The table lists 16 arsenic vacancies. For each, it gives the maximum shift of a host atom, defect formation energy and outward shift of the neighbours. The values were calculated with MACE-MPA-0 in MACE.

| crystal | crystal structure | defect | max. shift of a host atom (Å) | defect formation energy (eV) | mean outward shift of neighbours (Å) |
|---|---|---|---|---|---|
| CdCoAs | P4/nmm | As vacancy, cell of 23 atoms | 0.5 | 1.3 | 0.20 |
| In4Sb2AsP | R3m | As vacancy, cell of 31 atoms | 1.1 | 1.4 | −0.47 |
| GaInSbAs | P3m1 | As vacancy (next to 4 In), cell of 35 atoms | 0.5 | 1.7 | −0.51 |
| GaAs | zinc blende | As vacancy, cell of 31 atoms | 0.5 | 1.9 | −0.46 |
| Al3AsN2 | Imm2 | As vacancy, cell of 29 atoms | 0.3 | 1.9 | −0.06 |
| GaIn4SbAs4 | R3m | As vacancy (site 3 of 4), cell of 29 atoms | 0.7 | 1.9 | −0.48 |
| ScBAs2 | Cm | As vacancy (site 3 of 6), cell of 35 atoms | 1.6 | 2.1 | 0.71 |
| TaWAs4 | Cm | As vacancy (next to 3 As, 2 Ta and 3 W), cell of 35 atoms | 0.2 | 2.1 | 0.01 |
| Mg2AsI | R3m | As vacancy, cell of 27 atoms | 1.2 | 2.1 | −0.17 |
| Al2InAsP2 | Imm2 | As vacancy, cell of 29 atoms | 0.6 | 2.1 | −0.20 |
| AlAs | I-4m2 | As vacancy, −1% biaxial strain in the (001) plane, cell of 31 atoms | 0.4 | 2.3 | −0.38 |
| Ga5As2P3 | R3m | As vacancy (site 1 of 2), cell of 29 atoms | 0.4 | 2.5 | −0.42 |
| Ga5As3P2 | Imm2 | As vacancy (site 1 of 2), cell of 29 atoms | 0.5 | 2.7 | −0.43 |
| Al3In4As2P5 | R3m | As vacancy (next to 3 Al and 1 In), cell of 41 atoms | 0.7 | 3.1 | −0.41 |
| Al6SbAs5 | P3m1 | As vacancy (site 2 of 5), cell of 47 atoms | 0.5 | 3.3 | −0.41 |
| B3AsP2 | P3m1 | As vacancy, cell of 23 atoms | 0.3 | 3.3 | 0.31 |

Outward shift of the neighbours and defect formation energy showed no clear relation in this table.

Neutral defects were used. Each energy counted atoms as exchanged with the pure elements.